### Crystals of four elements compared by maximum zone-centre phonon frequency without LO shift, shear modulus and volume per atom

We calculate the maximum zone-centre phonon frequency without LO shift, shear modulus and volume per atom of 10 crystals of four elements with MACE-MPA-0, using MACE, and collect the results in the table below.

| crystal | structure | max. phonon at Γ, no LO shift (cm⁻¹) | shear modulus (GPa) | volume per atom (Å³) |
|---|---|---|---|---|
| NaSr2BrO6 | Fm-3m | 680.0 | 50.6 | 12.81 |
| PdPtSiGe | Pmn2_1 | 339.6 | 50.4 | 15.79 |
| AlGa4BAs6 | Cm | 426.8 | 33.2 | 22.06 |
| NiPdRu6Si4 | Pm | 330.5 | 83.4 | 13.00 |
| NbCr2WN2 | P4/nmm | 559.7 | 99.9 | 10.98 |
| LaBiTeO2 | I4mm | 376.5 | 22.7 | 21.60 |
| Ni5PtSi4Ge2 | Pm | 365.8 | 57.8 | 12.63 |
| Li4GaIn2Sb | R-3m | 306.2 | 12.0 | 19.30 |
| RbYTeO | Pmm2 | 360.9 | 4.4 | 34.20 |
| ZrHfSiGe | Pmmm | 299.7 | 40.2 | 18.69 |

NbCr2WN2 has the highest shear modulus in the table (99.9 GPa), and RbYTeO has the lowest shear modulus (4.4 GPa). The data show a broad trend in which the volume per atom is smaller where the shear modulus is higher. The tendency does not hold for AlGa4BAs6 and Li4GaIn2Sb. With a shear modulus of 33.2 GPa, AlGa4BAs6 exceeds Li4GaIn2Sb (12.0 GPa) in this respect, but its volume per atom of 22.06 Å³ is larger than that of Li4GaIn2Sb, which is 19.30 Å³. Crystals that contain oxygen, 3 in number, reach a mean shear modulus of 25.9 GPa, while the others reach 53.8 GPa.